**Table of mean nearest-neighbour distance, band gap and density: crystals of three elements**

For this sheet I ran r2SCAN+D3(BJ) calculations in VASP on 9 crystals of three elements. The table gives the resulting mean nearest-neighbour distance, band gap and density.

```
crystal   structure  mean nearest-neighbour distance (Å)  band gap (eV)  density (g/cm³)
MoPI         P6_3mc                                 2.55          0.000            6.762
HfTaTe4        P2/m                                 2.82          0.000            8.423
Cu2SeCl2       Pmmm                                 2.24          0.000            4.003
HfSn3Se8      P-3m1                                 2.69          0.452            6.175
Ge3Se2S4        P-1                                 2.42          0.603            4.483
Mg2ZnN2      I4/mmm                                 1.95          0.655            4.049
AgBiSe2         R3m                                 2.69          1.406            6.611
In4Se3S          P1                                 2.62          1.414            5.783
MgSiP2        I-42d                                 2.31          1.569            2.319
```

The density is highest for HfTaTe4, with 8.423 g/cm³, and lowest for MgSiP2, with 2.319 g/cm³. Crystals with a higher density mostly have a larger mean nearest-neighbour distance as well. One counterexample is MoPI compared with HfSn3Se8. Its density is higher (6.762 g/cm³ versus 6.175 g/cm³), while its mean nearest-neighbour distance is smaller (2.55 Å versus 2.69 Å).